# Crystals of space group I4mm that contain selenium, mean nearest-neighbour distance and formation energy

This table holds calculated mean nearest-neighbour distance and formation energy for 10 crystals of space group I4mm that contain selenium. The method was LDA, and the program was VASP 6.6.1. The mean atomic mass is not a calculated result but follows from the formula.

```json
[
  {"crystal": "RbSrLi2Se4", "mean nearest-neighbour distance (Å)": 2.7442, "formation energy (eV/atom)": -1.25, "mean atomic mass (u)": 63},
  {"crystal": "RbLi2PbSe4", "mean nearest-neighbour distance (Å)": 2.7409, "formation energy (eV/atom)": -0.82, "mean atomic mass (u)": 78},
  {"crystal": "RbCaLi2Se4", "mean nearest-neighbour distance (Å)": 2.7143, "formation energy (eV/atom)": -1.23, "mean atomic mass (u)": 57},
  {"crystal": "Ge3Sn2TeSe4", "mean nearest-neighbour distance (Å)": 2.7205, "formation energy (eV/atom)": -0.26, "mean atomic mass (u)": 90},
  {"crystal": "Ni6SbSe2", "mean nearest-neighbour distance (Å)": 2.3692, "formation energy (eV/atom)": -0.25, "mean atomic mass (u)": 70},
  {"crystal": "RbBaLi2Se4", "mean nearest-neighbour distance (Å)": 2.7795, "formation energy (eV/atom)": -1.24, "mean atomic mass (u)": 69},
  {"crystal": "Sn2Pb3TeSe4", "mean nearest-neighbour distance (Å)": 2.9709, "formation energy (eV/atom)": -0.43, "mean atomic mass (u)": 130},
  {"crystal": "Hg3Sn2TeSe4", "mean nearest-neighbour distance (Å)": 2.8303, "formation energy (eV/atom)": -0.24, "mean atomic mass (u)": 128},
  {"crystal": "Na4Ag4TeSe2S", "mean nearest-neighbour distance (Å)": 2.7696, "formation energy (eV/atom)": -0.58, "mean atomic mass (u)": 70},
  {"crystal": "Cd3Sn2TeSe4", "mean nearest-neighbour distance (Å)": 2.8063, "formation energy (eV/atom)": -0.40, "mean atomic mass (u)": 102}
]
```

Crystals with a higher mean atomic mass mostly have a higher formation energy as well. The tendency fails for Sn2Pb3TeSe4 and Ni6SbSe2: mean atomic mass 130 u against 70 u, formation energy -0.43 eV/atom against -0.25 eV/atom. The crystal with the higher mean atomic mass, Sn2Pb3TeSe4, has the lower formation energy.

Ni6SbSe2 and RbBaLi2Se4 have nearly the same mean atomic mass, 70 u and 69 u, but clearly different formation energies, -0.25 eV/atom and -1.24 eV/atom. The formation energy shows no steady trend along RbCaLi2Se4 -1.23 eV/atom, RbSrLi2Se4 -1.25 eV/atom, RbBaLi2Se4 -1.24 eV/atom, where a single element is replaced by the next one down its group.